Table of work function and surface energy for films that contain platinum

The table below lists 13 films that contain platinum with their work function and surface energy, all calculated with PBE in Quantum ESPRESSO.

\begin{tabular}{lrrrr}
\hline
crystal & crystal structure & film & work function (eV) & surface energy (J/m²) \\
\hline
PdPtTe2(11-20) & R3m & 6.0 Å & 4.837 & 0.4 \\
PtTeSe(11-20) & P-3m1 & 5.9 Å & 5.160 & 0.6 \\
BaPtSb(11-20) & P-6m2 & 9.2 Å & 3.475 & 0.7 \\
ZnPtSn2(11-20) & P-3m1 & 8.8 Å & 4.395 & 0.7 \\
PtRuSiGe(001) & P2\_1 & 14.7 Å & 4.378 & 1.1 \\
PtIrO4(010) & Cmmm & 12.9 Å & 6.323 & 1.1 \\
AuPt(10-10) & R-3m & 4.9 Å & 5.670 & 1.2 \\
AuPt3(111) & Cu3Au type & 11.6 Å & 5.617 & 1.3 \\
HfPtGe2(100) & Pmn2\_1 & 7.7 Å & 4.358 & 1.3 \\
Cu6Pt(100) & C2/m & 8.6 Å & 4.586 & 1.4 \\
NiPtSi(110) & half-Heusler & 9.8 Å & 5.033 & 1.5 \\
Pd3Pt2(001) & Immm & 20.9 Å & 4.909 & 1.7 \\
NbAl3Pt2(110) & Pmc2\_1 & 11.2 Å & 4.481 & 1.8 \\
\hline
\end{tabular}

The extremes of the surface energy are NbAl3Pt2(110) at 1.8 J/m² and PdPtTe2(11-20) at 0.4 J/m². I could not find a consistent link between the work function and the surface energy in these data. PdPtTe2(11-20) and Pd3Pt2(001) have nearly the same work function (4.837 eV and 4.909 eV), but clearly different surface energies: 0.4 J/m² and 1.7 J/m².